## Calculated density and volume per atom of crystals that contain tellurium

Calculated values of the density and volume per atom are presented for 12 crystals that contain tellurium. The calculations were carried out with UPET at the PET-OMat-S level. Unlike the other columns, the mean atomic mass is determined by the formula and not by calculation.

```
crystal	density (g/cm³)	volume per atom (Å³)	mean atomic mass (u)
PtTe (wurtzite)	9.778	27.4	161.3
Ag3BiTe4 (C2/m)	7.655	28.3	130.4
InTe (NiAs type)	6.383	31.5	121.2
WSnTe8 (P422)	6.367	34.5	132.3
MnTe2 (Fd-3m)	6.302	27.2	103.4
MgCdHg3Te5 (Imm2)	6.292	36.3	137.6
Ge4SnTe5 (Cm)	5.885	29.5	104.7
RbBiTe2 (R-3m)	5.711	40.0	137.4
ZnIn2Te4 (I-42m)	5.393	35.4	115.1
Cd6TeS5 (P3m1)	4.808	27.7	80.2
Mg7ZnTe2Se6 (Amm2)	3.546	28.2	60.3
Mg2TeSe (R3m)	3.462	30.6	63.8
```

In broad terms, the density tends to be higher where the mean atomic mass is higher. One exception is MgCdHg3Te5 relative to Ag3BiTe4. The mean atomic mass is 137.6 u for MgCdHg3Te5 and 130.4 u for Ag3BiTe4, but the density of MgCdHg3Te5, 6.292 g/cm³, is lower than the 7.655 g/cm³ of Ag3BiTe4. That MgCdHg3Te5 is less dense than Ag3BiTe4 while having heavier atoms follows from the space they occupy: the volume per atom is 36.3 Å³ for MgCdHg3Te5 and 28.3 Å³ for Ag3BiTe4. The density is highest for PtTe, at 9.778 g/cm³, and lowest for Mg2TeSe, at 3.462 g/cm³. The 3 crystals that contain magnesium have a mean density of 4.433 g/cm³, compared with 6.476 g/cm³ for the remainder.